## Crystals of space group P6_3/mmc: net spin moment per atom outside the frozen 4f shells, volume per atom and formation energy

For 10 crystals of space group P6_3/mmc we computed the net spin moment per atom outside the frozen 4f shells, volume per atom and formation energy with PBE in VASP, and the results are collected in the table. We list the mean atomic mass as well, but it is fixed by the formula and not computed in these runs.

| crystal | net moment per atom, without frozen 4f (μB) | volume per atom (Å³) | formation energy (eV/atom) | mean atomic mass (u) |
|---|---|---|---|---|
| SmMg2Mn9 | 0.471 | 14.73 | 0.17 | 58 |
| Sm2CrFe3 | 0.448 | 16.83 | 0.13 | 87 |
| NdIn2Tl2Ni4 | 0.000 | 18.99 | -0.09 | 113 |
| SmCrSn3 | 0.385 | 24.04 | -0.17 | 112 |
| Pr3AlFeNi7 | 0.277 | 15.89 | -0.27 | 76 |
| Tb2HoNi7B2 | 0.000 | 13.27 | -0.51 | 76 |
| PrCo9P5 | 0.000 | 12.60 | -0.68 | 55 |
| ErTmCo2As2 | 0.155 | 17.82 | -0.84 | 101 |
| Nd2NiAs2 | 0.000 | 22.78 | -1.22 | 99 |
| Ho2NiAs2 | 0.000 | 20.48 | -1.24 | 108 |

The mean net spin moment per atom outside the frozen 4f shells is 0.435 μB among the 3 crystals that contain samarium and 0.062 μB among the rest. The net spin moment per atom outside the frozen 4f shells and the formation energy broadly move together here. Where the net spin moment per atom outside the frozen 4f shells is larger, the formation energy is mostly higher too. Compare ErTmCo2As2 with NdIn2Tl2Ni4. Although ErTmCo2As2 has a larger net spin moment per atom outside the frozen 4f shells (0.155 μB versus 0.000 μB), its formation energy is lower (-0.84 eV/atom versus -0.09 eV/atom).